### Minimum optical phonon frequency, mean nearest-neighbour distance and maximum zone-centre phonon frequency without LO shift of crystals of three elements

The minimum optical phonon frequency, mean nearest-neighbour distance and maximum zone-centre phonon frequency without LO shift given below for 12 crystals of three elements come from calculations with PET-OMAD-S in UPET.

| crystal | structure | min. optical phonon at Γ (cm⁻¹) | mean nearest-neighbour distance (Å) | max. phonon at Γ, no LO shift (cm⁻¹) |
|---|---|---|---|---|
| Na6SeC | Pmmm | -84.69 | 2.61 | 307.1 |
| CsAu4Se3 | P4/mmm | -61.30 | 2.77 | 159.2 |
| Ti3P2Se3 | P-62m | -51.22 | 2.51 | 337.6 |
| ZrSi3Ge4 | P3m1 | -37.28 | 2.43 | 380.5 |
| PbHCl | P6_3/mmc | 30.60 | 2.54 | 785.3 |
| CsCdSb | P4/nmm | 38.40 | 3.21 | 135.4 |
| PbBrF | P4/nmm | 42.20 | 2.75 | 254.1 |
| SiGe2Pb | P-4m2 | 49.61 | 2.51 | 345.8 |
| Al6As5P | Cm | 69.04 | 2.42 | 402.2 |
| HfTaC2 | R-3m | 124.72 | 2.24 | 697.2 |
| Si3GeC2 | I-4m2 | 144.69 | 1.99 | 734.5 |
| NaSbO3 | R-3 | 145.22 | 2.07 | 624.0 |

As a rule, though not in every case, the crystals with a larger mean nearest-neighbour distance are those with a lower maximum zone-centre phonon frequency without LO shift. PbHCl and Al6As5P go against this tendency: with a mean nearest-neighbour distance of 2.54 Å, PbHCl exceeds Al6As5P (2.42 Å) in this respect, yet its maximum zone-centre phonon frequency without LO shift, 785.3 cm⁻¹, is higher than that of Al6As5P, 402.2 cm⁻¹. In the phonon table, negative frequencies stand for imaginary ones, and an imaginary frequency means that the structure is not stable in this form.